Crystals of space group P3m1: calculated density of states near the Fermi level, volume per atom and density

The following values of density of states near the Fermi level, volume per atom and density for 18 crystals of space group P3m1 are calculated, not measured. The calculations used r2SCAN as implemented in GPAW 26.7.0. Unlike the other columns, the mean atomic mass is fixed by the formula and was not calculated.

```json
[
  {"crystal": "Ru2Mo2CN3", "DOS within 0.2 eV of the Fermi level (states/eV per atom)": 0.788, "volume per atom (Å³)": 10.392, "mean atomic mass (u)": 56, "density (g/cm³)": 8.95},
  {"crystal": "ZrHfTiN3", "DOS within 0.2 eV of the Fermi level (states/eV per atom)": 0.343, "volume per atom (Å³)": 11.106, "mean atomic mass (u)": 60, "density (g/cm³)": 8.96},
  {"crystal": "HfNbWC3", "DOS within 0.2 eV of the Fermi level (states/eV per atom)": 0.340, "volume per atom (Å³)": 11.292, "mean atomic mass (u)": 82, "density (g/cm³)": 12.04},
  {"crystal": "Co7Ir3", "DOS within 0.2 eV of the Fermi level (states/eV per atom)": 0.824, "volume per atom (Å³)": 12.165, "mean atomic mass (u)": 99, "density (g/cm³)": 13.50},
  {"crystal": "Zr3HfCN3", "DOS within 0.2 eV of the Fermi level (states/eV per atom)": 0.255, "volume per atom (Å³)": 12.187, "mean atomic mass (u)": 63, "density (g/cm³)": 8.62},
  {"crystal": "NbSiC2", "DOS within 0.2 eV of the Fermi level (states/eV per atom)": 0.330, "volume per atom (Å³)": 12.194, "mean atomic mass (u)": 36, "density (g/cm³)": 4.94},
  {"crystal": "TiTaN2", "DOS within 0.2 eV of the Fermi level (states/eV per atom)": 0.685, "volume per atom (Å³)": 12.532, "mean atomic mass (u)": 64, "density (g/cm³)": 8.51},
  {"crystal": "Al2Ni2Cu", "DOS within 0.2 eV of the Fermi level (states/eV per atom)": 0.544, "volume per atom (Å³)": 13.117, "mean atomic mass (u)": 47, "density (g/cm³)": 5.95},
  {"crystal": "Ta2NbMoC2", "DOS within 0.2 eV of the Fermi level (states/eV per atom)": 0.330, "volume per atom (Å³)": 13.526, "mean atomic mass (u)": 96, "density (g/cm³)": 11.76},
  {"crystal": "Ti3TaAl2C2", "DOS within 0.2 eV of the Fermi level (states/eV per atom)": 0.346, "volume per atom (Å³)": 13.942, "mean atomic mass (u)": 50, "density (g/cm³)": 5.99},
  {"crystal": "Si5Ge2C3", "DOS within 0.2 eV of the Fermi level (states/eV per atom)": 0.159, "volume per atom (Å³)": 14.085, "mean atomic mass (u)": 32, "density (g/cm³)": 3.79},
  {"crystal": "W4MoAs4C", "DOS within 0.2 eV of the Fermi level (states/eV per atom)": 0.393, "volume per atom (Å³)": 14.922, "mean atomic mass (u)": 114, "density (g/cm³)": 12.72},
  {"crystal": "Ru3SiGe4", "DOS within 0.2 eV of the Fermi level (states/eV per atom)": 0.694, "volume per atom (Å³)": 17.655, "mean atomic mass (u)": 78, "density (g/cm³)": 7.31},
  {"crystal": "InBP2", "DOS within 0.2 eV of the Fermi level (states/eV per atom)": 0.046, "volume per atom (Å³)": 18.143, "mean atomic mass (u)": 47, "density (g/cm³)": 4.29},
  {"crystal": "Si3Sn4C", "DOS within 0.2 eV of the Fermi level (states/eV per atom)": 0.268, "volume per atom (Å³)": 24.680, "mean atomic mass (u)": 71, "density (g/cm³)": 4.80},
  {"crystal": "Ge5Sn", "DOS within 0.2 eV of the Fermi level (states/eV per atom)": 0.031, "volume per atom (Å³)": 24.817, "mean atomic mass (u)": 80, "density (g/cm³)": 5.37},
  {"crystal": "Si3Sn5", "DOS within 0.2 eV of the Fermi level (states/eV per atom)": 0.107, "volume per atom (Å³)": 29.091, "mean atomic mass (u)": 85, "density (g/cm³)": 4.84},
  {"crystal": "MgSiSb2", "DOS within 0.2 eV of the Fermi level (states/eV per atom)": 0.333, "volume per atom (Å³)": 30.646, "mean atomic mass (u)": 74, "density (g/cm³)": 4.01}
]
```

As a rule, though not always, a larger volume per atom comes with a lower density. W4MoAs4C does not follow this pattern: its volume per atom is larger than that of NbSiC2 (14.922 Å³ against 12.194 Å³), yet its density is higher (12.72 g/cm³ against 4.94 g/cm³). Heavier atoms on average, 114 u against 36 u, explain why W4MoAs4C is denser than NbSiC2 although its volume per atom is larger. Density being mean atomic mass divided by volume per atom, the mass wins out here. Of the crystals listed, MgSiSb2 has the largest volume per atom (30.646 Å³) and Ru2Mo2CN3 the smallest (10.392 Å³).